Crystals that contain sulfur: volume per atom and band gap

Calculations with HSE06 in VASP gave the volume per atom and band gap of the 9 crystals that contain sulfur listed here. The column of mean atomic masses was obtained from the formulas, not from the calculations.

```json
[
  {"crystal": "BeS (P6_3/mmc)", "mean atomic mass (u)": 20.54, "volume per atom (Å³)": 19.0, "band gap (eV)": 5.25},
  {"crystal": "ZnS (zinc blende)", "mean atomic mass (u)": 48.72, "volume per atom (Å³)": 20.0, "band gap (eV)": 3.27},
  {"crystal": "MoS2 (P6_3/mmc)", "mean atomic mass (u)": 53.36, "volume per atom (Å³)": 20.1, "band gap (eV)": 1.98},
  {"crystal": "CdS (rock salt)", "mean atomic mass (u)": 72.23, "volume per atom (Å³)": 20.5, "band gap (eV)": 1.23},
  {"crystal": "SnS2 (R3m)", "mean atomic mass (u)": 60.94, "volume per atom (Å³)": 22.5, "band gap (eV)": 1.46},
  {"crystal": "MgS (wurtzite)", "mean atomic mass (u)": 28.18, "volume per atom (Å³)": 22.7, "band gap (eV)": 4.48},
  {"crystal": "BiS (R-3m)", "mean atomic mass (u)": 120.52, "volume per atom (Å³)": 25.6, "band gap (eV)": 0.00},
  {"crystal": "CdS (zinc blende)", "mean atomic mass (u)": 72.23, "volume per atom (Å³)": 25.6, "band gap (eV)": 2.10},
  {"crystal": "PbS (WC type)", "mean atomic mass (u)": 119.63, "volume per atom (Å³)": 26.9, "band gap (eV)": 0.53}
]
```

A higher mean atomic mass mostly went together with a larger volume per atom. The tendency did not hold for MoS2 and MgS. With a higher mean atomic mass (53.36 u against 28.18 u), MoS2 nevertheless had the smaller volume per atom of the two (20.1 Å³ against 22.7 Å³). PbS showed the largest volume per atom in the table (26.9 Å³), while the smallest volume per atom, 19.0 Å³, was found for BeS.